## Formation energy, band gap and density for a set of crystals of space group C2/c

For 11 crystals of space group C2/c, we calculated the formation energy, band gap and density using PBEsol as implemented in GPAW, and the results are collected here.

```
crystal    formation energy (eV/atom)  band gap (eV)  density (g/cm³)
LiSbS2                        -0.7359          0.000             4.06
KVSe2                         -0.8719          0.000             3.80
Al2Ga                          0.0155          0.000             4.10
ZrSiGe                        -0.6523          0.000             6.29
NaNiS2                        -0.5519          0.000             3.37
NaNiSe2                       -0.4707          0.000             4.81
NaNiTe2                       -0.3319          0.000             5.60
KFeS2                         -0.8580          0.382             2.88
SiGe2                          0.0122          0.399             4.38
Al2O3                         -2.9061          4.516             2.87
NaAlSi2O6                     -2.7687          5.281             3.27
```

As a general tendency, the formation energy is higher in crystals whose density is higher. An exception appears for ZrSiGe and Al2Ga, where ZrSiGe has the higher density (6.29 g/cm³ against 4.10 g/cm³) but a lower formation energy (-0.6523 eV/atom against 0.0155 eV/atom). Likewise, LiSbS2 combines a higher density than NaNiS2 (4.06 g/cm³ compared with 3.37 g/cm³) with a formation energy that is lower (-0.7359 eV/atom compared with -0.5519 eV/atom). The 3 crystals that contain aluminium have a mean density of 3.41 g/cm³, compared with 4.40 g/cm³ for the rest. The density is highest for ZrSiGe (6.29 g/cm³) and lowest for Al2O3 (2.87 g/cm³).